Below are 6 lead-doped crystals that contain oxygen with their gap between filled and empty levels and maximum atomic spin moment, as calculated in CP2K with LDA. We relaxed the structures with PBE first and then ran the calculations on them.

| crystal | crystal structure | defect | gap between filled and empty levels (eV) | max. spin moment of an atom (μB) |
|---|---|---|---|---|
| VAlO4 | P6_3mc | Pb-doped, cell of 36 atoms | 0.26 | 0.34 |
| ScFeBi2O6 | R3 | Pb-doped, cell of 30 atoms | 0.00 | 4.08 |
| NaAlO2 | R-3m | Pb-doped, +1.2% biaxial strain in the (0001) plane, cell of 28 atoms | 0.00 | 0.44 |
| Al2GaInO6 | R3 | Pb-doped, cell of 40 atoms | 0.00 | 0.38 |
| GaFe3O6 | R3 | Pb-doped, cell of 40 atoms | 0.40 | 3.92 |
| Al3GaO6 | R3 | Pb-doped, cell of 40 atoms | 0.09 | 0.46 |

There is no clear pattern linking the gap between filled and empty levels to the maximum atomic spin moment in this table.